### Crystals that contain hafnium compared by effective electron mass, effective hole mass, band gap and mean nearest-neighbour distance

Calculated with revPBE in SIESTA 5.4.2, the effective electron mass, effective hole mass, band gap and mean nearest-neighbour distance of 7 crystals that contain hafnium are collected in the table below.

```
crystal  structure  electron mass (mₑ)  hole mass (mₑ)  band gap (eV)  mean nearest-neighbour distance (Å)
Zr5HfN8       R-3m               0.266           0.638          0.662                                2.146
ZrHf2N4     spinel               0.274           0.622          0.831                                2.141
HfGeO4        Cmmm               0.295           1.779          1.221                                1.986
Hf2SN2    P6_3/mmc               0.451           0.426          0.890                                2.272
HfSi3O8       P2/m               0.711           1.726          1.778                                1.845
Hf3SiO8       Immm               0.723           1.776          2.630                                1.940
HfP2S6        Fdd2               1.650           1.753          2.289                                2.113
```

By and large, band gap increases along with effective electron mass across these crystals. Against the tendency, Hf2SN2 shows a larger effective electron mass than HfGeO4 (0.451 mₑ vs. 0.295 mₑ), while its band gap is smaller (0.890 eV vs. 1.221 eV). Of all entries, HfP2S6 has the largest effective electron mass at 1.650 mₑ, while Zr5HfN8 has the smallest at 0.266 mₑ.